The table below lists the formation energy, density, density of states near the Fermi level and volume per atom of 10 crystals that contain phosphorus, all calculated with PBEsol in VASP.

```
crystal        structure  formation energy (eV/atom)  density (g/cm³)  DOS within 0.2 eV of the Fermi level (states/eV per atom)  volume per atom (Å³)
EuZn2AsP            P3m1                      −0.717            6.524                                                        0.7                  19.8
Cu3AsP              Pmm2                       0.074            6.247                                                        0.5                  15.8
NbP                 Pnma                      −0.953            6.492                                                        0.4                  15.8
LiYAgP2             Pmmm                      −0.747            5.296                                                        0.4                  16.7
In2B2SbP3           Amm2                       0.161            5.072                                                        0.3                  19.1
In4AsPN2              Pm                       0.091            5.952                                                        0.2                  20.7
AlIn2As2P5           R3m                      −0.021            4.101                                                        0.1                  22.7
In3PN2              P3m1                       0.045            6.079                                                        0.1                  18.4
MgCuP           P6_3/mmc                      −0.415            4.306                                                        0.1                  15.3
MgAgP       half-Heusler                      −0.186            4.917                                                        0.1                  18.4
```

The density of states near the Fermi level and the density tend to move together. A higher density of states near the Fermi level usually comes with a higher density, but not in every case. One exception is In2B2SbP3 compared with In3PN2. Although the density of states near the Fermi level of In2B2SbP3 is higher, at 0.3 states/eV per atom against 0.1 states/eV per atom, its density of 5.072 g/cm³ is lower than the 6.079 g/cm³ of In3PN2. Of all the crystals listed, EuZn2AsP has the highest density (6.524 g/cm³) and AlIn2As2P5 the lowest (4.101 g/cm³).